Work function and density of states near the Fermi level of films with (001) faces

Below are work function and density of states near the Fermi level for 7 films with (001) faces. The values were computed with rev-vdW-DF2, using CP2K. All crystal structures come from a prior relaxation with r2SCAN.

| crystal | crystal structure | film | work function (eV) | DOS within 0.2 eV of the Fermi level (states/eV per atom) |
|---|---|---|---|---|
| MgAl2Cu(001) | Cmcm | 10.6 Å | 4.33 | 0.45 |
| Pd4S(001) | P-42_1c | 11.1 Å | 4.70 | 0.61 |
| Ta3Si5Ge(001) | C2 | 6.6 Å | 4.60 | 0.69 |
| HfSi(001) | Pnma | 7.8 Å | 4.30 | 0.78 |
| TiSi(001) | Pnma | 9.9 Å | 4.31 | 0.86 |
| TiCu(001) | P4/nmm | 17.5 Å | 3.84 | 0.95 |
| ZrAg(001) | P4/nmm | 13.1 Å | 4.05 | 1.04 |

- In most cases, the higher the density of states near the Fermi level, the smaller the work function.
- Compare Pd4S(001) and MgAl2Cu(001): density of states near the Fermi level 0.61 states/eV per atom against 0.45 states/eV per atom, work function 4.70 eV against 4.33 eV. Here the higher density of states near the Fermi level comes with a work function that is larger.
- The highest density of states near the Fermi level belongs to ZrAg(001), at 1.04 states/eV per atom. The lowest belongs to MgAl2Cu(001), at 0.45 states/eV per atom.